# Survey of crystals that contain lithium: density, density of states near the Fermi level and volume per atom

For 8 crystals that contain lithium, the density, density of states near the Fermi level and volume per atom were calculated with WC, using SIESTA. The table collects the results.

| crystal | density (g/cm³) | DOS within 0.2 eV of the Fermi level (states/eV per atom) | volume per atom (Å³) |
|---|---|---|---|
| LiTi (P4/nmm) | 2.550 | 0.90 | 17.847 |
| Li2Br3 (R-3c) | 3.696 | 1.06 | 22.787 |
| LiMg2Pd (Heusler) | 4.020 | 0.40 | 16.725 |
| Li2AlAg (F-43m) | 4.036 | 0.32 | 15.296 |
| Li3Pb (Fm-3m) | 5.087 | 0.33 | 18.607 |
| LiCd (Fd-3m) | 5.563 | 0.32 | 17.812 |
| LiAg (P3m1) | 5.651 | 0.33 | 16.869 |
| Li2AgSn (F-43m) | 5.792 | 0.26 | 17.236 |

As a rule, though not without exceptions, a higher density goes with a lower density of states near the Fermi level in this table. The tendency does not hold for LiAg and Li2AlAg. The density of LiAg is higher (5.651 g/cm³ against 4.036 g/cm³), but its density of states near the Fermi level is higher (0.33 states/eV per atom against 0.32 states/eV per atom). The highest density of states near the Fermi level belongs to Li2Br3 (1.06 states/eV per atom), the lowest density of states near the Fermi level to Li2AgSn (0.26 states/eV per atom).